Calculated band gap, electron affinity and ionisation energy of films that contain aluminium

We calculated the band gap, electron affinity and ionisation energy of 12 films that contain aluminium. The method was PBEsol, and the runs were done in SIESTA 5.4.2. All structures had already been relaxed with PBE. The values here were calculated on those structures.

\begin{tabular}{lrrrrr}
\hline
crystal & crystal structure & film & band gap (eV) & electron affinity (eV) & ionisation energy (eV) \\
\hline
Al4C3(10-11) & R-3m & 5.8 Å & 1.7 & 2.613 & 4.273 \\
AlGa2Sb3(11-20) & P3m1 & 4.4 Å & 1.2 & 3.678 & 4.855 \\
Al3B2As3P2(11-20) & R3m & 7.5 Å & 0.8 & 4.398 & 5.210 \\
Al6Sb2AsP3(100) & C2 & 6.1 Å & 0.3 & 4.874 & 5.223 \\
AlGa5P6(010) & Cm & 17.5 Å & 1.0 & 4.200 & 5.233 \\
GaAlN2(11-20) & P3m1 & 4.8 Å & 1.5 & 3.917 & 5.460 \\
Al5As4P(11-20) & R3m & 4.0 Å & 2.0 & 3.604 & 5.620 \\
Ga3AlN4(11-20) & P3m1 & 8.0 Å & 1.8 & 3.886 & 5.713 \\
AlCuS2(110) & I-42d & 3.8 Å & 2.9 & 3.069 & 5.934 \\
Al2O3(110) & C2/m & 8.6 Å & 3.1 & 3.438 & 6.562 \\
Al2Ga2SiO8(001) & C2/m & 15.0 Å & 1.6 & 5.127 & 6.678 \\
AlGaWO6(100) & P-42\_1m & 4.6 Å & 2.4 & 5.205 & 7.579 \\
\hline
\end{tabular}

AlGaWO6(100) has the highest ionisation energy here, 7.579 eV. Al4C3(10-11) has the lowest, 4.273 eV. Now compare the band gap with the ionisation energy. Crystals whose band gap is larger mostly have a higher ionisation energy too. This is a tendency, not a strict rule. Compare Al4C3(10-11) with AlGa5P6(010). The band gap is 1.7 eV for Al4C3(10-11) and 1.0 eV for AlGa5P6(010). The ionisation energy is 4.273 eV for Al4C3(10-11) and 5.233 eV for AlGa5P6(010). So here the trend breaks, since the ionisation energy of Al4C3(10-11) is lower.